Here 10 films with (001) faces that contain oxygen are compared by their mean nearest-neighbour distance and surface energy, each value calculated with MACE-MPA-0 as implemented in MACE.

```
crystal       crystal structure    film  mean nearest-neighbour distance (Å)  surface energy (J/m²)
CO2(001)               P4_12_12   4.2 Å                               1.3028                 -0.641
MgSiO3(001)                C2/c   9.8 Å                               1.6962                  1.075
SiGeO4(001)              P2_1/c   7.0 Å                               1.7113                  1.523
Al4GeO8(001)               C2/m  15.1 Å                               1.8020                  1.266
VO2(001)                   C2/m  18.5 Å                               1.8172                  0.544
HfGeO4(001)              I4_1/a   8.0 Å                               1.8506                  0.892
ScNbO4(001)                P2/c   7.6 Å                               1.9466                  1.173
BaWO4(001)               I4_1/a   6.5 Å                               1.9750                  0.394
ScInO3(001)                C2/m  19.7 Å                               2.0941                  0.760
MgO(001)              rock salt   6.4 Å                               2.1173                  0.790
```

The surface energy ranges from -0.641 J/m² for CO2(001) up to 1.523 J/m² for SiGeO4(001). No clear connection between surface energy and mean nearest-neighbour distance can be read from these values. Averaged over the 3 crystals that contain germanium, the surface energy comes to 1.227 J/m², compared with 0.585 J/m² for the rest.